The values below are bulk modulus, maximum zone-centre phonon frequency without LO shift, minimum optical phonon frequency and Young's modulus of 12 crystals that contain aluminium, computed with MACE-MPA-0 as implemented in MACE 0.3.16.

| crystal | bulk modulus (GPa) | max. phonon at Γ, no LO shift (cm⁻¹) | min. optical phonon at Γ (cm⁻¹) | Young's modulus (GPa) |
|---|---|---|---|---|
| Ta3AlC4 (Cmmm) | 319.54 | 699 | 83.9 | 426.9 |
| Al2CoNi (Cmcm) | 177.29 | 348 | 130.5 | 219.9 |
| TiAlCoRh (P4mm) | 189.87 | 352 | 145.3 | 203.0 |
| AlInSiGeO7 (P1) | 151.99 | 1005 | 109.4 | 175.6 |
| TiAl3 (Cu3Au type) | 114.52 | 327 | 230.3 | 167.0 |
| AlNi2As (Pmc2_1) | 119.68 | 309 | 105.0 | 118.5 |
| Y2Mn2AlSb (Amm2) | 53.34 | 240 | 73.4 | 84.4 |
| BaCaAl8 (Cmmm) | 54.25 | 332 | 78.1 | 68.5 |
| Al7Ag (Pmmm) | 81.48 | 257 | 62.9 | 65.1 |
| Al2Ga2InSb5 (Imm2) | 48.68 | 288 | 42.0 | 61.2 |
| Al2In3Sb4P (R3m) | 47.36 | 389 | 28.3 | 54.0 |
| Al5In (P2/m) | 64.74 | 250 | 60.1 | 43.8 |

The highest Young's modulus in the table belongs to Ta3AlC4 (426.9 GPa), the lowest to Al5In (43.8 GPa). Crystals with a higher bulk modulus mostly have a higher Young's modulus as well, though not without exception. Compare Al7Ag and Y2Mn2AlSb: the bulk modulus is 81.48 GPa for Al7Ag and 53.34 GPa for Y2Mn2AlSb, yet the Young's modulus of Al7Ag, 65.1 GPa, is lower than that of Y2Mn2AlSb, 84.4 GPa. The mean Young's modulus is 66.5 GPa among the 3 crystals that contain antimony and 165.4 GPa among the others.